# Outward shift of the neighbours, maximum shift of a host atom, density of states near the Fermi level and defect formation energy for a set of sulfur vacancies

Calculations with rev-vdW-DF2, performed in VASP, yield the outward shift of the neighbours, maximum shift of a host atom, density of states near the Fermi level and defect formation energy of the 11 sulfur vacancies listed below.

| crystal | crystal structure | defect | mean outward shift of neighbours (Å) | max. shift of a host atom (Å) | DOS within 0.4 eV of the Fermi level (states/eV per atom) | defect formation energy (eV) |
|---|---|---|---|---|---|---|
| ZrHfTe2S2 | Pm | S vacancy (next to 2 Hf and 1 Zr), cell of 23 atoms | 0.37 | 0.384 | 0.430 | 4.119 |
| HfTiSe2S2 | Pm | S vacancy (next to 1 Hf and 2 Ti), cell of 23 atoms | 0.37 | 0.385 | 0.425 | 2.587 |
| TiMoSe2S2 | P3m1 | S vacancy (next to 3 Ti), cell of 23 atoms | 0.26 | 0.645 | 0.278 | 2.125 |
| VMoS4 | P-6m2 | S vacancy (next to 3 V), cell of 23 atoms | 0.20 | 0.551 | 0.246 | 1.873 |
| TaMoSe2S2 | P-6m2 | S vacancy, cell of 23 atoms | 0.17 | 0.402 | 0.246 | 3.098 |
| TaMoS4 | P-6m2 | S vacancy (next to 3 Ta), cell of 23 atoms | 0.15 | 0.322 | 0.247 | 3.056 |
| Ta2PdS6 | C2/m | S vacancy (site 1 of 3), cell of 26 atoms | 0.14 | 0.272 | 0.252 | 2.080 |
| Ti2SeSO | P-6m2 | S vacancy (6-fold site), cell of 29 atoms | 0.05 | 0.091 | 0.731 | 4.517 |
| ReMo3S8 | Pmm2 | S vacancy (site 4 of 4), cell of 23 atoms | 0.05 | 0.156 | 0.240 | 1.949 |
| NbW2SnS8 | P-6m2 | S vacancy (site 1 of 4), cell of 35 atoms | 0.02 | 0.095 | 0.309 | 3.885 |
| WSnSe2S2 | P3m1 | S vacancy (next to 3 W), cell of 23 atoms | −0.01 | 0.178 | 0.360 | 4.093 |

Crystals with a larger maximum shift of a host atom tend to have a larger outward shift of the neighbours as well. The tendency does not hold for the S vacancy in VMoS4 and the S vacancy in ZrHfTe2S2. With a maximum shift of a host atom of 0.551 Å, the S vacancy in VMoS4 exceeds the S vacancy in ZrHfTe2S2 (0.384 Å), but the outward shift of the neighbours of the S vacancy in VMoS4, 0.20 Å, is smaller than that of the S vacancy in ZrHfTe2S2, 0.37 Å. Another case of this kind concerns the S vacancy in WSnSe2S2 and the S vacancy in Ti2SeSO. Although the maximum shift of a host atom of the S vacancy in WSnSe2S2 (0.178 Å) is larger than that of the S vacancy in Ti2SeSO (0.091 Å), the outward shift of the neighbours of the S vacancy in WSnSe2S2, −0.01 Å, is smaller than the 0.05 Å found for the S vacancy in Ti2SeSO.